## Computed density and density of states near the Fermi level for crystals that contain molybdenum

Using the unnamed code, I obtained the density and density of states near the Fermi level of 9 crystals that contain molybdenum at the HISS level. These calculated values are listed in the table. Unlike the other columns, the mean atomic mass is not a result of the calculations but is fixed by the formula.

| crystal | structure | mean atomic mass (u) | density (g/cm³) | DOS within 0.2 eV of the Fermi level (states/eV per atom) |
|---|---|---|---|---|
| MoSi2 | I4/mmm | 50.7 | 6.4 | 0.04 |
| MoC | WC type | 54.0 | 9.0 | 0.14 |
| MoC | P6_3/mmc | 54.0 | 8.9 | 0.25 |
| Ti2Mo2SiGe | P4mm | 64.7 | 7.0 | 0.43 |
| Nb2V3Mo | R-3m | 72.4 | 7.9 | 0.25 |
| Nb2Cr3Mo | R-3m | 73.0 | 8.5 | 0.49 |
| AlMo3 | Pm-3n | 78.7 | 8.9 | 0.35 |
| HfMoSi | P-62m | 100.8 | 10.3 | 0.54 |
| PtMo | Pmma | 145.5 | 16.4 | 0.33 |

Of the crystals in the table, HfMoSi has the highest density of states near the Fermi level, 0.54 states/eV per atom, and MoSi2 has the lowest, 0.04 states/eV per atom. The density of states near the Fermi level and the mean atomic mass broadly go together in this table. A higher density of states near the Fermi level usually comes with a higher mean atomic mass. This does not hold for Nb2Cr3Mo and PtMo. Although Nb2Cr3Mo has the higher density of states near the Fermi level (0.49 states/eV per atom against 0.33 states/eV per atom), its mean atomic mass (73.0 u) is lower than that of PtMo (145.5 u).